**Calculated band gaps of crystals that contain caesium**

For this exercise, the band gaps of 15 crystals that contain caesium were calculated with rSCAN, using VASP, and collected in the table below. Before these calculations, the crystal structures had been relaxed with r2SCAN. Unlike the other columns, the mean atomic mass was not calculated but taken from the chemical formula.

| crystal | structure | band gap (eV) | mean atomic mass (u) |
|---|---|---|---|
| CsBi2 | cubic Laves | 0.00 | 184 |
| CsLaPb2O6 | P4/mmm | 0.00 | 78 |
| Cs2ScTlCl6 | P4/mmm | 0.00 | 73 |
| Cs2PdI6 | Fm-3m | 0.15 | 126 |
| Cs2PtC2 | P-3m1 | 1.33 | 97 |
| Cs2PdCl6 | Fm-3m | 1.58 | 65 |
| Cs2PdC2 | P-3m1 | 1.84 | 79 |
| CsLaTi2O6 | P4/mmm | 2.00 | 46 |
| CsLaSi2O6 | P4/mmm | 2.07 | 42 |
| CsRbNi2Cl6 | P-6m2 | 2.17 | 55 |
| CsLiS | P6_3/mmc | 2.70 | 57 |
| Cs4CdNi3F12 | R-3m | 2.89 | 52 |
| Cs2NaYCl6 | Fm-3m | 5.61 | 59 |
| CsKAl2F8 | P-4m2 | 7.47 | 31 |
| CsAlF4 | I-4m2 | 7.62 | 39 |

For the 3 entries that contain fluorine, the mean band gap came to 5.99 eV, whereas the other entries gave 1.62 eV. Crystals with a larger band gap mostly had a lower mean atomic mass, though the tendency was not strict. This did not hold for Cs2NaYCl6 and CsLaTi2O6. Although the band gap was larger for Cs2NaYCl6 (5.61 eV) than for CsLaTi2O6 (2.00 eV), the mean atomic mass of Cs2NaYCl6 (59 u) was higher than that of CsLaTi2O6 (46 u).